### Table of volume per atom and elastic constant C12: crystals of space group P-43m

For 13 crystals of space group P-43m, the volume per atom and elastic constant C12 were calculated with PET-OMat-S using UPET 0.3.1, and the table gives the results.

```
crystal    volume per atom (Å³)  C12 (GPa)
Fe4As                      15.5        132
Si7C                       17.5         70
Na3YZnSe4                  28.5         28
Na2Cd3Te4                  35.6         22
TiSi3Ge4                   23.2         51
Na3CaYS4                   27.5         29
Na2Cd3Se4                  29.4         25
Si5Sn3                     25.8         42
Au4BrN                     23.4         59
Ga4Sb3As                   28.4         33
Al4Sb3As                   28.5         38
GaIn3N4                    14.9        102
InB3N4                      8.2        176
```

At 35.6 Å³, the volume per atom of Na2Cd3Te4 is the largest in the set, and at 8.2 Å³, that of InB3N4 is the smallest. In most pairs, the crystal with the higher elastic constant C12 has the smaller volume per atom. Al4Sb3As and Na3CaYS4 run against this tendency: Al4Sb3As has the higher elastic constant C12 (38 GPa against 29 GPa), yet its volume per atom is larger, 28.5 Å³ against 27.5 Å³. Of the crystals listed, 3 contain nitrogen. Their mean volume per atom is 15.5 Å³, while that of the others is 26.0 Å³.